Computed density of states near the Fermi level, work function and surface energy of selected films with (001) faces

The data set contains 9 films with (001) faces. For each, the density of states near the Fermi level, work function and surface energy were calculated with PBEsol, using SIESTA 5.4.2.

```
crystal         crystal structure    film  DOS within 0.2 eV of the Fermi level (states/eV per atom)  work function (eV)  surface energy (J/m²)
YSb(001)                rock salt  12.2 Å                                                        0.1               4.025                   0.68
CoS2(001)                    Pa-3   8.1 Å                                                        0.5               4.739                   0.70
Ti3Sn2Sb2(001)               C2/m  10.7 Å                                                        0.8               4.341                   0.74
Ga4Ni3(001)                  C2/m   4.6 Å                                                        0.6               4.321                   1.50
ZrSi2(001)                   Cmcm   9.1 Å                                                        0.4               4.161                   1.80
Al4Ni3(001)                  C2/m   4.5 Å                                                        0.6               4.206                   1.82
TaC(001)                rock salt  11.1 Å                                                        0.3               3.589                   1.90
CoCu2(001)                 I4/mmm  16.5 Å                                                        0.9               4.646                   2.20
Ti4VCN4(001)                 Immm  22.3 Å                                                        0.4               3.160                   3.15
```

Of the crystals listed, CoS2(001) has the largest work function (4.739 eV) and Ti4VCN4(001) the smallest (3.160 eV). Across the table, the density of states near the Fermi level mostly rises with the work function, though not in every case. One case that departs from this is YSb(001), whose work function of 4.025 eV exceeds the 3.160 eV of Ti4VCN4(001), while its density of states near the Fermi level of 0.1 states/eV per atom is lower than the 0.4 states/eV per atom of Ti4VCN4(001).